Calculated minimum optical phonon frequency and Young's modulus of crystals of three elements

The table lists the calculated minimum optical phonon frequency and Young's modulus of 8 crystals of three elements, obtained at the MACE-MPA-0+D3(BJ) level with MACE. The average atomic mass came from the formula alone, not from the calculations.

| crystal | mean atomic mass (u) | min. optical phonon at Γ (cm⁻¹) | Young's modulus (GPa) |
|---|---|---|---|
| Y2Sc3N5 (C2/m) | 38.3 | 177 | 354 |
| Al3InO6 (R-3) | 29.2 | 166 | 242 |
| YGaN2 (P-4m2) | 46.7 | 152 | 73 |
| AlNO4 (P3_121) | 17.5 | 84 | 116 |
| Hf2Se3S (Pm) | 104.3 | 54 | 65 |
| GaAlSb2 (Pmn2_1) | 85.1 | 52 | 68 |
| Li7Cu2N3 (R-3m) | 18.1 | -201 | 112 |
| AgSO3 (P2_1/m) | 37.6 | -444 | 45 |

Crystals with a higher Young's modulus mostly had a higher minimum optical phonon frequency as well. The tendency did not hold for Li7Cu2N3 and Hf2Se3S. Although Li7Cu2N3 had the higher Young's modulus, 112 GPa against 65 GPa, its minimum optical phonon frequency was lower (-201 cm⁻¹ against 54 cm⁻¹). The phonon table followed the usual practice of writing imaginary frequencies as negative numbers. Wherever one appeared, it indicated that the structure was not stable in this form.